# Mean nearest-neighbour distance and density computed for a set of crystals of space group P3m1

This table collects calculated mean nearest-neighbour distance and density for 7 crystals of space group P3m1, obtained with PET-OMat-S in UPET. The mean atomic mass follows from the chemical formula alone.

| crystal | mean atomic mass (u) | mean nearest-neighbour distance (Å) | density (g/cm³) |
|---|---|---|---|
| ScGaBN3 | 27.92 | 1.79 | 4.30 |
| GePbC2 | 75.96 | 2.02 | 7.82 |
| Nb4VRuN6 | 50.64 | 2.13 | 7.96 |
| LaYO3 | 55.16 | 2.33 | 6.02 |
| Zn3Se2S | 64.36 | 2.42 | 4.76 |
| AlIn2Sb2As | 95.84 | 2.67 | 4.97 |
| Au7SiGe | 164.39 | 2.72 | 15.21 |

The values of mean nearest-neighbour distance span from 2.72 Å for Au7SiGe down to 1.79 Å for ScGaBN3. The mean nearest-neighbour distance and the mean atomic mass tend to rise together across the table. Compared with GePbC2, LaYO3 goes against the tendency. Its mean nearest-neighbour distance is larger (2.33 Å against 2.02 Å), but its mean atomic mass is lower (55.16 u against 75.96 u).